## Summary of effective hole mass and maximum zone-centre phonon frequency without LO shift for crystals of space group P6_3/mmc

All values in the table are calculated. They cover the effective hole mass and maximum zone-centre phonon frequency without LO shift of 12 crystals of space group P6_3/mmc and come from PBE runs in VASP.

```
crystal	hole mass (mₑ)	max. phonon at Γ, no LO shift (cm⁻¹)
GaBiO3	1.314	649.64
CsLiS	0.943	321.14
PbSe	0.258	117.61
AlInO3	1.479	738.13
PbClF	1.056	241.12
LiBeAs	0.373	605.57
LiBeBi	0.196	496.26
LiBeSb	0.319	545.71
ScN	0.342	495.62
LiGaC	0.329	636.33
CsMgCl3	2.320	361.59
CaClF	1.394	325.80
```

The effective hole mass and the maximum zone-centre phonon frequency without LO shift do not appear to be related here in any clear way. The maximum zone-centre phonon frequency without LO shift ranges from 117.61 cm⁻¹ for PbSe to 738.13 cm⁻¹ for AlInO3.